The formation energy, mean nearest-neighbour distance and band gap listed here for 14 crystals of four elements are calculated values. We obtained them with r2SCAN in the unnamed plane-wave code. The mean atomic mass in the table is not a result of the calculations. It follows directly from the formula.

```
crystal	structure	formation energy (eV/atom)	mean nearest-neighbour distance (Å)	mean atomic mass (u)	band gap (eV)
Ca3La3CdPb	R-3m	-0.2747	3.543	107.1	0.00
SrAgBiSe3	P2_1/m	-0.9814	2.860	106.9	1.16
Zr4Ti4ZnAg3	I4mm	-0.0656	2.839	78.8	0.00
ZnHgAsBr	R3m	-0.3785	2.546	105.2	0.00
Ag10SbPS8	Cm	-0.1783	2.425	74.4	1.11
Mg2ZnSe2S	Cmc2_1	-1.3083	2.421	50.7	3.13
Mg2ZnCdS4	Pm	-1.2780	2.405	44.3	2.81
ScBiSeO2	Cmcm	-2.0692	2.335	73.0	1.33
GaB5Sb3As3	Cm	0.2137	2.168	59.5	0.00
HfTiNbN3	Imm2	-1.6586	2.168	60.2	0.00
La2TiZnO6	Fm-3m	-3.1846	2.101	48.7	2.88
CaYFe2O5	P4/mmm	-2.4480	2.080	35.6	0.00
Al2W2SO7	Imm2	-2.2052	1.864	47.1	0.00
Zr2HfSi3O12	P2	-3.2093	1.710	35.4	5.36
```

Of the crystals listed, Ca3La3CdPb has the largest mean nearest-neighbour distance (3.543 Å) and Zr2HfSi3O12 the smallest (1.710 Å). Across the table, a larger mean nearest-neighbour distance tends to go with a higher mean atomic mass. Compare Mg2ZnCdS4 with GaB5Sb3As3. Although Mg2ZnCdS4 has the larger mean nearest-neighbour distance (2.405 Å, against 2.168 Å), its mean atomic mass of 44.3 u is lower than the 59.5 u of GaB5Sb3As3. Compare Ag10SbPS8 and Mg2ZnCdS4. Their mean nearest-neighbour distances, 2.425 Å and 2.405 Å, are close, while their mean atomic masses are not: 74.4 u for Ag10SbPS8, 44.3 u for Mg2ZnCdS4.

Whether all of these crystals can be made is not something these calculations show. A few of them exist only on paper.